**The density and volume per atom of crystals that contain cobalt**

We look at the density and volume per atom of 16 crystals that contain cobalt. The numbers are calculated, not measured. The method is MEAM, and the program is LAMMPS 22 Jul 2025. Mean atomic mass needs no calculation of the crystal. The formula fixes it.

```
crystal      structure  density (g/cm³)  volume per atom (Å³)  mean atomic mass (u)
Al5Co2        P6_3/mmc            4.235                  14.2                  36.1
Al4CoNi3        P4/mmm            5.987                  11.9                  42.9
Al2CoNi         P4/mmm            6.016                  11.8                  42.9
Mn2FeCo          F-43m            7.947                  11.7                  56.2
Fe3Co2          I4/mmm            8.131                  11.7                  57.1
Fe9Co7           Pm-3m            8.143                  11.7                  57.2
Fe2Co             Cmme            8.210                  11.5                  56.9
Fe2CoNi           P2/m            8.328                  11.4                  57.3
FeCo              Cmm2            8.360                  11.4                  57.4
Fe2CoNi2            Cm            8.386                  11.4                  57.6
Fe2Co3Ni          Pmm2            8.473                  11.3                  57.9
MnCoNi2            R3m            8.488                  11.3                  57.8
MnFe2Co2Ni7       Amm2            8.539                  11.3                  57.9
FeCo4Ni3         P-4m2            8.695                  11.2                  58.5
CoCu             Fd-3m            8.758                  11.6                  61.2
CoNi         CsCl type            8.842                  11.0                  58.8
```

The range of the volume per atom runs from 11.0 Å³ for CoNi to 14.2 Å³ for Al5Co2. Look at the density and the volume per atom side by side. Where the density is higher, the volume per atom is mostly smaller. One exception is CoCu against Fe2Co3Ni. CoCu has the higher density (8.758 g/cm³ against 8.473 g/cm³). Yet its volume per atom is larger: 11.6 Å³ against 11.3 Å³. CoCu has the larger volume per atom. Yet CoCu is the denser of the two. The reason is atomic mass. Its mean atomic mass is 61.2 u, against 57.9 u for Fe2Co3Ni. Density is mean atomic mass over volume per atom, so the heavier atoms decide. Consider the 3 crystals that contain aluminium. Their volume per atom averages 12.6 Å³. For all other crystals, the average is 11.4 Å³.